# Computed minimum direct gaps for a set of crystals of four elements

The table below lists the minimum direct gaps of 15 crystals of four elements, as calculated with LDA+U in SIESTA. The structures used here were relaxed beforehand with PBE, a separate method from the one used for the properties. The mean atomic mass is taken from the chemical formula and does not depend on the calculations.

```
crystal               minimum direct gap (eV)  mean atomic mass (u)
GaInAg2O4 (P-6m2)                         0.9                    58
AlInCu2O4 (Imm2)                          1.2                    42
GaInCu2O4 (P-6m2)                         1.2                    47
Ba2TiSnO6 (P4/mmm)                        1.8                    54
TiAg2WO6 (R3)                             1.8                    54
TiSnPb2O6 (P4/mmm)                        1.9                    68
Li2GaInO4 (P-6m2)                         1.9                    33
K2TiWO6 (R3m)                             2.1                    41
HfTiPb2O6 (P4/mmm)                        2.2                    74
ZrTiPb2O6 (P4/mmm)                        2.2                    65
Ba4Ti5PbO15 (P4/mmm)                      2.3                    49
Sr2TiSnO6 (Amm2)                          2.9                    44
Ca2TiSnO6 (P4/mmm)                        2.9                    34
Ba2ZrTiO6 (Amm2)                          3.3                    51
SrCaHf2O6 (P4/mmm)                        3.9                    58
```

Of the crystals in the table, SrCaHf2O6 has the largest minimum direct gap, at 3.9 eV, and GaInAg2O4 the smallest minimum direct gap, at 0.9 eV. In this table, mean atomic mass and minimum direct gap show no clear relation to each other. The 4 crystals that contain indium have a mean minimum direct gap of 1.3 eV, while the remaining crystals average 2.5 eV.